**Table of volume per atom and formation energy for crystals that contain ruthenium**

The volume per atom and formation energy of 10 crystals that contain ruthenium are tabulated below. I obtained them from calculations with PBEsol, carried out in VASP 6.6.1. The mean atomic mass in the table is not a calculated result. It follows directly from the chemical formula.

```
crystal,structure,mean atomic mass (u),volume per atom (Å³),formation energy (eV/atom)
SrRuO3,Cmcm,47.34,11.9,-1.8780
GaNi2Ru,Heusler,72.04,12.0,-0.0095
Al3CoNiRu,P3m1,49.94,12.1,-0.6547
CoCuRu2,Pmm2,81.15,12.2,0.2361
V2Ru3MoSi3,Amm2,65.03,13.5,-0.4570
TiPtRu2Si4,Pm,69.68,14.1,-0.6552
Ti2Ru3W,P4/mmm,97.13,14.2,-0.4175
TaRu2,cubic Laves,127.70,15.1,-0.0382
TaRu,P4/mmm,141.01,15.5,-0.2849
SrZrRu6Si4,P6/mmm,74.80,15.7,-0.4637
```

SrZrRu6Si4 has the largest volume per atom in the table, at 15.7 Å³, and SrRuO3 the smallest volume per atom, at 11.9 Å³. In general, a larger volume per atom goes with a higher mean atomic mass in this set, with some exceptions. Not every crystal fits. Compared with GaNi2Ru, V2Ru3MoSi3 has a larger volume per atom (13.5 Å³ versus 12.0 Å³) but a lower mean atomic mass (65.03 u versus 72.04 u).